Computed density of states near the Fermi level, degree of spin polarisation near the Fermi level and net spin moment per atom for crystals of space group I4/mmm

Below are the density of states near the Fermi level, degree of spin polarisation near the Fermi level and net spin moment per atom of 9 crystals of space group I4/mmm. All values come from calculations with LDA (VWN) in FLEUR MaX-R8.1. All calculations start from structures previously relaxed with PBEsol.

```
crystal	DOS within 0.2 eV of the Fermi level (states/eV per atom)	degree of spin polarisation (%)	net moment per atom (μB)
YFe2Ge2	1.026	35.12	0.139
Ni3Cu4	0.910	37.89	0.102
ZrFe2Sn2	0.988	52.19	0.978
CoCu2	0.892	58.96	0.505
VRh2Sn	0.873	66.65	0.282
Co2NiCu	1.185	70.81	0.930
Ce2CuO4	1.562	73.52	0.172
Co2NiAg	1.338	77.00	0.964
Nd2CuO4	2.968	97.53	0.802
```

Of all entries, Nd2CuO4 shows the highest density of states near the Fermi level and VRh2Sn the lowest, with 2.968 states/eV per atom and 0.873 states/eV per atom respectively. The density of states near the Fermi level and the degree of spin polarisation near the Fermi level tend to rise together: crystals with a higher density of states near the Fermi level mostly show a higher degree of spin polarisation near the Fermi level. Compare YFe2Ge2 and VRh2Sn. Although the density of states near the Fermi level of YFe2Ge2 is higher (1.026 states/eV per atom against 0.873 states/eV per atom), its degree of spin polarisation near the Fermi level (35.12 %) is lower than the 66.65 % of VRh2Sn.